Calculated values (PBEsol, Quantum ESPRESSO) of the density of states near the Fermi level and change in volume per atom are tabulated for 9 point defects in crystals that contain carbon.

```
crystal   crystal structure                      defect  DOS within 0.4 eV of the Fermi level (states/eV per atom)  change in volume (%)
Hf3TiC4                Pmmm   W-doped, cell of 32 atoms                                                      0.197                 -0.25
Hf3TaC4              P4/mmm  Mo-doped, cell of 32 atoms                                                      0.238                 -0.43
ZrNb5CN5               P3m1                        5% O                                                      0.271                  0.05
HfTi2CN2               Immm                      25% Bi                                                      0.360                 11.61
Nb2CN                  Amm2   O-doped, cell of 24 atoms                                                      0.393                  0.46
Nb2C              CdI2 type   W-doped, cell of 27 atoms                                                      0.475                 -0.61
Mo2C                   Pbcn                       25% B                                                      0.538                  1.16
Ti6P5C                 P2/m                       20% O                                                      0.572                 -6.82
Hf2Mo2CN               Cmmm   P-doped, cell of 24 atoms                                                      0.623                  4.36
```

Density of states near the Fermi level: maximum for P-doped Hf2Mo2CN (0.623 states/eV per atom), minimum for W-doped Hf3TiC4 (0.197 states/eV per atom). Sorting by the change in volume per atom gives no clear ordering of the density of states near the Fermi level.